Calculated minimum direct gaps: crystals of space group Cmc2_1 that contain oxygen

The table lists minimum direct gaps for 9 crystals of space group Cmc2_1 that contain oxygen, calculated with r2SCAN in GPAW. Mean atomic mass is fixed by the formula and is not a calculated quantity.

| crystal | minimum direct gap (eV) | mean atomic mass (u) |
|---|---|---|
| B2O3 | 9.636 | 13.9 |
| Na2SiO3 | 4.973 | 20.3 |
| Na2GeO3 | 4.057 | 27.8 |
| Hf3N2O3 | 3.825 | 76.4 |
| Zr3N2O3 | 3.290 | 43.7 |
| Ge3N2O3 | 1.915 | 36.7 |
| Zn3SO2 | 1.845 | 43.4 |
| In4CO4 | 1.450 | 59.5 |
| Zn2CdO3 | 0.652 | 48.5 |

The largest minimum direct gap belongs to B2O3, at 9.636 eV. The smallest belongs to Zn2CdO3, at 0.652 eV. Crystals with a larger minimum direct gap mostly have a lower mean atomic mass. Compare Hf3N2O3 and Zn3SO2: minimum direct gap 3.825 eV against 1.845 eV, mean atomic mass 76.4 u against 43.4 u. Here the larger minimum direct gap comes with a mean atomic mass that is higher.